### Calculated mean nearest-neighbour distance and density for crystals of three elements

We calculated mean nearest-neighbour distance and density for 12 crystals of three elements with r2SCAN in GPAW, and the results are collected in the table below. Mean atomic mass is listed for reference only. It comes from the formula, not from the calculations.

<table>
<tr><th>crystal</th><th>mean nearest-neighbour distance (Å)</th><th>mean atomic mass (u)</th><th>density (g/cm³)</th></tr>
<tr><td>NaLiO (half-Heusler)</td><td>2.2364</td><td>15.31</td><td>2.214</td></tr>
<tr><td>HfSiO4 (P-3m1)</td><td>1.7436</td><td>45.10</td><td>3.334</td></tr>
<tr><td>AlInP2 (R3m)</td><td>2.4126</td><td>50.94</td><td>3.672</td></tr>
<tr><td>MgZn2O3 (P3m1)</td><td>1.9674</td><td>33.84</td><td>4.766</td></tr>
<tr><td>InB3As4 (P-43m)</td><td>2.2048</td><td>55.87</td><td>5.421</td></tr>
<tr><td>Sr2In2O5 (Ima2)</td><td>2.1653</td><td>53.88</td><td>5.722</td></tr>
<tr><td>TaNbAl6 (P4/nmm)</td><td>2.7129</td><td>54.47</td><td>5.752</td></tr>
<tr><td>MgPbSe2 (P4/mmm)</td><td>2.9456</td><td>97.36</td><td>6.312</td></tr>
<tr><td>CsKAu2 (P4/mmm)</td><td>3.5769</td><td>141.49</td><td>6.669</td></tr>
<tr><td>NbWSi4 (C2/m)</td><td>2.6395</td><td>64.85</td><td>7.666</td></tr>
<tr><td>TiNbCu4 (Amm2)</td><td>2.5787</td><td>65.83</td><td>8.078</td></tr>
<tr><td>WMoC2 (R-3m)</td><td>2.1753</td><td>75.95</td><td>12.143</td></tr>
</table>

- The mean nearest-neighbour distance is largest for CsKAu2, at 3.5769 Å, and smallest for HfSiO4, at 1.7436 Å.
- In most cases a larger mean nearest-neighbour distance goes along with a higher mean atomic mass.
- TaNbAl6 goes against this: its mean nearest-neighbour distance is larger than that of WMoC2 (2.7129 Å against 2.1753 Å), yet its mean atomic mass is lower (54.47 u against 75.95 u).